The table lists the formation energy, mean nearest-neighbour distance and lattice parameter b of 9 crystals of space group P1 that contain oxygen, all calculated with r2SCAN in GPAW 26.7.0.

```
crystal       formation energy (eV/atom)  mean nearest-neighbour distance (Å)  b (Å)
ZrGe2S2O4                        −1.7610                               1.8717  5.731
Ge2SnS5O                         −0.5510                               2.0992  6.110
Ge2SnS4O2                        −0.7526                               1.9924  5.870
SiGe3N4O2                        −0.9140                               1.7356  5.427
Si3GeN4O2                        −1.4785                               1.6840  5.297
Ge2SnS2O4                        −1.2110                               1.8756  5.908
Si2GeSnO8                        −2.2460                               1.6920  5.203
Na4MgZnSi2O8                     −2.4689                               1.8414  5.479
TiGe2S2O4                        −1.6391                               1.8597  5.844
```

Ge2SnS5O has the largest lattice parameter b in the table, 6.110 Å, and Si2GeSnO8 has the smallest lattice parameter b, 5.203 Å. The lattice parameter b and the mean nearest-neighbour distance mostly go up together in this table. The tendency fails for Si3GeN4O2 against Si2GeSnO8: the lattice parameter b of Si3GeN4O2 is larger (5.297 Å versus 5.203 Å), and still its mean nearest-neighbour distance is smaller (1.6840 Å versus 1.6920 Å).